Listed here are 6 films that contain phosphorus with their band gap, surface energy, electron affinity and mean nearest-neighbour distance, as calculated with RPBE in SIESTA 5.4.2.

```
crystal	crystal structure	film	band gap (eV)	surface energy (J/m²)	electron affinity (eV)	mean nearest-neighbour distance (Å)
ZnP2O6(001)	C2/c	9.5 Å	2.626	0.879	4.433	1.595
Al2PN(11-20)	R3m	5.2 Å	0.801	0.746	4.239	1.996
InBP2(11-20)	R3m	7.4 Å	0.670	0.018	4.095	2.123
GaAlP2(11-20)	R3m	7.8 Å	1.468	0.736	3.972	2.380
Ga3SbP2(010)	Imm2	12.2 Å	0.714	0.643	3.683	2.466
In3AsP2(010)	Imm2	19.2 Å	0.578	0.506	4.299	2.624
```

- The mean nearest-neighbour distance ranges from 1.595 Å for ZnP2O6(001) to 2.624 Å for In3AsP2(010).
- A larger band gap mostly goes with a smaller mean nearest-neighbour distance in this table.
- The mean nearest-neighbour distance of GaAlP2(11-20) is larger than that of Al2PN(11-20) (2.380 Å against 1.996 Å), even though GaAlP2(11-20) has the larger band gap (1.468 eV against 0.801 eV).